### Calculated values of Fermi velocity, density of states near the Fermi level, volume per atom and formation energy for crystals of space group Amm2

We calculated the Fermi velocity, density of states near the Fermi level, volume per atom and formation energy of 6 crystals of space group Amm2 with PBEsol, using VASP, and collect the results in the table below.

| crystal | mean Fermi velocity (×10⁵ m/s) | DOS within 0.2 eV of the Fermi level (states/eV per atom) | volume per atom (Å³) | formation energy (eV/atom) |
|---|---|---|---|---|
| ScVPt2 | 2.564 | 0.82 | 15.712 | -0.73 |
| ScNbPt2 | 3.230 | 0.67 | 16.829 | -0.86 |
| Ca2ZnAg | 4.703 | 0.66 | 25.747 | -0.26 |
| ScTaPt2 | 3.311 | 0.63 | 16.818 | -0.87 |
| TaCrH | 3.800 | 0.61 | 10.402 | -0.02 |
| VWB2 | 4.728 | 0.44 | 9.582 | -0.71 |

Of all entries, the Fermi velocity is highest for VWB2, at 4.728 ×10⁵ m/s, and lowest for ScVPt2, at 2.564 ×10⁵ m/s. A higher density of states near the Fermi level is, for most of the crystals, accompanied by a lower Fermi velocity. For Ca2ZnAg and ScTaPt2 the trend is reversed: Ca2ZnAg has the higher density of states near the Fermi level of the two (0.66 states/eV per atom against 0.63 states/eV per atom), while its Fermi velocity is higher (4.703 ×10⁵ m/s against 3.311 ×10⁵ m/s). Along the series ScVPt2 2.564 ×10⁵ m/s, ScNbPt2 3.230 ×10⁵ m/s, ScTaPt2 3.311 ×10⁵ m/s, in which a single element is replaced by the next member down its group, the Fermi velocity increases at every step.